**Data for germanium vacancies: calculated defect formation energy and outward shift of the neighbours**

The following data cover 11 germanium vacancies. For each, the table gives the defect formation energy and outward shift of the neighbours, calculated with PET-OMat-S in UPET.

```
crystal	crystal structure	defect	defect formation energy (eV)	mean outward shift of neighbours (Å)
Si4Ge2SnC3	P3m1	Ge vacancy (3-fold site), cell of 29 atoms	-0.52	-0.427
Si5Ge	P3m1	Ge vacancy (site 2 of 2), cell of 47 atoms	3.40	-0.189
Si2Ge	P3m1	Ge vacancy (site 3 of 4), cell of 47 atoms	3.34	-0.210
SiGe11	P3m1	Ge vacancy (site 4 of 11), cell of 35 atoms	2.37	-0.299
Ge3N4	Fd-3m	Ge vacancy (6-fold site), cell of 27 atoms	6.91	0.144
Si2GeSnC2	P3m1	Ge vacancy (site 2 of 2), cell of 47 atoms	-0.44	-0.560
Si3Ge4Sn	R3m	Ge vacancy (site 4 of 4), cell of 31 atoms	0.94	-0.436
SiGe4	I-4m2	Ge vacancy (site 2 of 5), cell of 49 atoms	2.88	-0.367
RhGe	Pnma	Ge vacancy, cell of 31 atoms	2.65	0.005
Si5Ge7	Cm	Ge vacancy (site 7 of 7), cell of 35 atoms	3.25	-0.335
SiGe2	C2/m	Ge vacancy (site 3 of 4), cell of 35 atoms	2.52	-0.596
```

The defect formation energy ranges from −0.52 eV for the Ge vacancy in Si4Ge2SnC3 to 6.91 eV for the Ge vacancy in Ge3N4. Broadly, the outward shift of the neighbours follows the defect formation energy: a higher defect formation energy mostly goes with a larger outward shift of the neighbours.

The Ge vacancy in SiGe2 and the Ge vacancy in Si4Ge2SnC3 show an exception. The defect formation energy is higher for the Ge vacancy in SiGe2 (2.52 eV, against −0.52 eV for the Ge vacancy in Si4Ge2SnC3), yet the outward shift of the neighbours of the Ge vacancy in SiGe2 is smaller: −0.596 Å against −0.427 Å. For the 3 crystals that contain tin, the mean defect formation energy comes to −0.01 eV. The remaining crystals give a mean of 3.42 eV.

These energies describe neutral defects, where atoms are exchanged with the pure elements.